**Results for elemental crystals, density and volume per atom**

With BLYP in VASP 6.6.1, the density and volume per atom were calculated for 9 elemental crystals. The results are listed in the table.

| crystal | density (g/cm³) | volume per atom (Å³) |
|---|---|---|
| Li (P6_3/mmc) | 0.6 | 19.9 |
| Na (C2/c) | 1.0 | 37.5 |
| B (P6_3/mmc) | 2.2 | 8.0 |
| B (R-3m) | 2.4 | 7.4 |
| Ag (I4_1/amd) | 8.4 | 21.4 |
| Ag (P6/mmm) | 9.1 | 19.8 |
| Mo (fcc) | 9.5 | 16.7 |
| Au (I4_1/amd) | 15.3 | 21.4 |
| Re (P6_3/mmc) | 19.9 | 15.5 |

In this table, no clear relation is seen between density and volume per atom. To obtain the density, the mean atomic mass is divided by the volume per atom. In units of u and Å³, this quotient is multiplied by 1.6605, and the density is then given in g/cm³. At the top of the range in volume per atom stands Na, with 37.5 Å³. At the bottom stands B (R-3m), with 7.4 Å³.